Films with (010) faces, calculated minimum direct gap, electron affinity and ionisation energy

The table lists minimum direct gap, electron affinity and ionisation energy for 12 films with (010) faces. All values were calculated with PBEsol in GPAW. Before these calculations, all structures had been relaxed with LDA.

| crystal | crystal structure | film | minimum direct gap (eV) | electron affinity (eV) | ionisation energy (eV) |
|---|---|---|---|---|---|
| ZnCd2Te2Se(010) | Imm2 | 10.9 Å | 1.1 | 4.0 | 5.13 |
| ZrPbS3(010) | Pnma | 5.6 Å | 1.5 | 3.9 | 5.38 |
| SrLiSb(010) | Pnma | 7.1 Å | 1.2 | 2.1 | 3.30 |
| Sb4Te3S3(010) | C2/m | 8.2 Å | 0.8 | 3.9 | 4.69 |
| HfSnS3(010) | Pnma | 5.5 Å | 1.5 | 4.1 | 5.66 |
| Si2GeN4(010) | P2_1/m | 7.4 Å | 1.0 | 4.6 | 5.63 |
| Al3GaSbAs3(010) | Cm | 10.2 Å | 0.9 | 4.5 | 5.09 |
| Li3Zn2SbO6(010) | C2/m | 13.4 Å | 2.5 | 3.1 | 5.59 |
| Ga3AlAs4(010) | Cm | 6.0 Å | 0.9 | 4.5 | 5.31 |
| Si2N2O(010) | Cmc2_1 | 5.5 Å | 3.0 | 3.2 | 6.13 |
| Ge2Sb2Se5(010) | Cm | 11.2 Å | 0.5 | 4.0 | 4.49 |
| ZnHg2Te3(010) | – | 13 Å, Te at the surface | 0.7 | 4.1 | 4.83 |

Where the ionisation energy is higher, the minimum direct gap is mostly larger too. An exception: Al3GaSbAs3(010) has a higher ionisation energy than SrLiSb(010) (5.09 eV against 3.30 eV), yet its minimum direct gap of 0.9 eV is smaller than the 1.2 eV of SrLiSb(010).

The largest minimum direct gap is found for Si2N2O(010), with 3.0 eV. The smallest is found for Ge2Sb2Se5(010), with 0.5 eV. With 5.63 eV and 5.59 eV, the ionisation energies of Si2GeN4(010) and Li3Zn2SbO6(010) nearly match. Their minimum direct gaps, 1.0 eV and 2.5 eV, do not.